Listed here are 12 crystals of space group Pmma together with their Young's modulus, density and volume per atom. The calculations used PET-MAD-S 1.6 as implemented in UPET. The mean atomic mass follows directly from each formula and is not a result of the calculations.

```
crystal     Young's modulus (GPa)  mean atomic mass (u)  density (g/cm³)  volume per atom (Å³)
WMo3                        265.0                117.92             12.3                  15.9
SrCd4Ir                      50.6                121.58              8.5                  23.7
CuPdSn2                      59.5                101.85              8.7                  19.5
VMoC2                       505.7                 42.73              7.2                   9.9
Cu3AuSn4                     74.2                107.81              9.0                  19.9
HfWO5                       229.7                 63.19              8.4                  12.6
IrMoO5                      161.9                 52.60              7.6                  11.5
Na2Mg2SbAs                   33.4                 48.55              3.2                  25.0
TiNbSi4                     231.5                 42.19              4.9                  14.4
ZrTaV4                      133.2                 79.32              8.4                  15.8
NbWPC                       214.6                 79.93             10.0                  13.3
VWB4                        411.2                 46.34              9.3                   8.2
```

At the top of the range in Young's modulus stands VMoC2 with 505.7 GPa. At the bottom stands Na2Mg2SbAs with 33.4 GPa. As a rule, the entries with a higher Young's modulus are those with a smaller volume per atom. The trend does not hold for WMo3 and IrMoO5. Although the Young's modulus of WMo3 is higher (265.0 GPa versus 161.9 GPa), its volume per atom is larger (15.9 Å³ versus 11.5 Å³).